# Calculated elastic constant C11 and mean nearest-neighbour distance for crystals of three elements

Below you will find 10 crystals of three elements, each with its elastic constant C11 and mean nearest-neighbour distance as calculated in UPET with PET-OMat-S.

```
crystal,C11 (GPa),mean nearest-neighbour distance (Å)
B6PN5 (R3),737.5,1.616
LiNbO3 (R3c),183.2,1.937
Fe3Au3O8 (R32),172.9,1.985
Si3SnC2 (I-4m2),234.2,2.089
SrHfN2 (R-3m),312.1,2.357
TiV3Mn8 (P-4m2),288.0,2.451
Al5Co4Ru (P4/mmm),269.5,2.489
Co2NiPd2 (R3m),313.1,2.532
Ti4PdSi (P-6m2),202.3,2.563
SrLi2Ga2 (I4/mmm),70.5,2.731
```

B6PN5 has the highest elastic constant C11 in the table, at 737.5 GPa. The lowest elastic constant C11 belongs to SrLi2Ga2, at 70.5 GPa. In this table the mean nearest-neighbour distance and the elastic constant C11 show no clear relation to each other.